## Calculated elastic constant C12, lattice parameter a and elastic constant C44 of crystals of the CsCl type

Using GPAW 26.7.0 at the PBEsol level, we obtained the elastic constant C12, lattice parameter a and elastic constant C44 of 9 crystals of the CsCl type, as listed below.

```
crystal,C12 (GPa),a (Å),C44 (GPa)
CsBr,8.2,4.2473,8.34
TlBr,19.3,3.9082,10.48
NaCd,21.6,3.6777,19.30
SrCd,21.8,3.9788,23.31
NaZn,21.9,3.5402,19.62
LaCu,50.9,3.5948,22.83
LuIr,166.2,3.3141,79.40
HfPt,184.0,3.2947,52.62
AlIr,209.0,2.9931,138.79
```

AlIr shows the highest elastic constant C44 in the set, 138.79 GPa, and CsBr the lowest, 8.34 GPa. With few exceptions, the elastic constant C44 is higher where the elastic constant C12 is higher. Exceptions do occur. NaZn has a higher elastic constant C12 than SrCd (21.9 GPa against 21.8 GPa), yet its elastic constant C44 is lower (19.62 GPa against 23.31 GPa).